A table of films with (101) faces that contain silicon with density of states near the Fermi level and work function

Here are 8 films with (101) faces that contain silicon. We calculated their density of states near the Fermi level and work function with LDA, using SIESTA 5.4.2. We didn't relax the structures in this step. They'd been relaxed with PBEsol before.

```
crystal          crystal structure                     film  DOS within 0.2 eV of the Fermi level (states/eV per atom)  work function (eV)
Ta10Si3Pb2(101)                  –  10 Å, Pb at the surface                                                       0.75                 4.1
NiRuSi3Ge(101)                   –  13 Å, Ge at the surface                                                       0.31                 4.6
CoNiSi4(101)                P4/mmm                   12.3 Å                                                       0.26                 5.0
NiRuSi4(101)                     –  13 Å, Si at the surface                                                       0.34                 5.1
WSi2(101)                   I4/mmm                    8.9 Å                                                       0.44                 5.1
AlNiRuSi3(101)                   –  13 Å, Al at the surface                                                       0.43                 4.3
Ta2Si(101)                       –  10 Å, Si at the surface                                                       0.82                 4.0
Zr2Si(101)                  I4/mcm                    6.2 Å                                                       1.03                 3.1
```

- The density of states near the Fermi level runs from 0.26 states/eV per atom for CoNiSi4(101) up to 1.03 states/eV per atom for Zr2Si(101).
- Put the work function next to the density of states near the Fermi level. Mostly, when one goes up, the other goes down.
- But look at WSi2(101) and NiRuSi3Ge(101). WSi2(101) has the larger work function, 5.1 eV against 4.6 eV. Yet its density of states near the Fermi level is higher: 0.44 states/eV per atom against 0.31 states/eV per atom.